The table below lists net spin moment per atom and formation energy for 9 crystals of three elements. All values are calculated, using PBE+U in VASP 6.6.1.

```
crystal   structure  net moment per atom (μB)  formation energy (eV/atom)
Ni3AuO4      P4_2mc                      0.00                       −0.50
GdRhC2         P4_1                      1.77                       −0.28
Mn3PtO7      P2_1/m                      0.88                       −1.42
GdMg4Zn8       C2/m                      0.00                       −0.13
NaCr2F7        C2/c                      0.00                       −3.06
Li6MnO4    P4_2/nmc                      0.46                       −2.08
Li3GdCl6       C2/c                      0.70                       −2.37
RbMn3F10       Pmma                      0.86                       −2.79
Cs3Ni2F9   P6_3/mmc                      0.43                       −2.48
```

I see no clear link between formation energy and net spin moment per atom in this table.